In the following table, 9 crystals of space group R-3 are compared by their volumes per atom, as calculated with PET-MAD-S 1.6 in UPET. The mean atomic mass is not a calculated result but follows directly from the chemical formula.

```
crystal   volume per atom (Å³)  mean atomic mass (u)
Sn                        31.6                118.71
GaInS3                    20.1                 56.14
HfZnF6                    14.4                 44.73
TaAl10Co                  15.0                 42.48
Na3YCl6                   26.5                 37.06
ZrZnF6                    14.6                 33.82
TiZnF6                    12.9                 28.40
Si3C                      13.4                 24.07
LiVO3                      9.7                 21.18
```

Crystals with a higher mean atomic mass generally have a larger volume per atom as well. The tendency does not hold for HfZnF6 and Na3YCl6: HfZnF6 has the higher mean atomic mass of the two, 44.73 u against 37.06 u, but its volume per atom, 14.4 Å³, is smaller than that of Na3YCl6, 26.5 Å³. Of the crystals listed, Sn has the largest volume per atom, at 31.6 Å³, and LiVO3 has the smallest, at 9.7 Å³. In the series TiZnF6 12.9 Å³, ZrZnF6 14.6 Å³, HfZnF6 14.4 Å³, where one element is replaced by the next one down in the same group, the volume per atom does not change in a single direction.